### Table of minimum direct gap, energy above the bulk and mean nearest-neighbour distance for single layers that contain selenium

Listed below are 7 single layers that contain selenium. For each, the minimum direct gap, energy above the bulk and mean nearest-neighbour distance were calculated with PBE+D3(BJ), using the unnamed plane-wave code.

| crystal | minimum direct gap (eV) | energy above the bulk (J/m²) | mean nearest-neighbour distance (Å) |
|---|---|---|---|
| Al2GaInTeSe3 | 1.85 | 0.3 | 2.498 |
| Sb2TeSeS | 1.13 | 0.4 | 2.788 |
| Bi3SbTe5Se | 1.15 | 0.4 | 2.995 |
| PtSnSe4 | 1.27 | 0.4 | 2.559 |
| Mo3Se5S | 1.60 | 0.5 | 2.485 |
| WMoSe4 | 1.53 | 0.6 | 2.532 |
| PtTeSe | 1.30 | 0.8 | 2.597 |

These data show no clear dependence of the minimum direct gap on the energy above the bulk. The highest energy above the bulk in the table belongs to PtTeSe, at 0.8 J/m². The lowest belongs to Al2GaInTeSe3, at 0.3 J/m².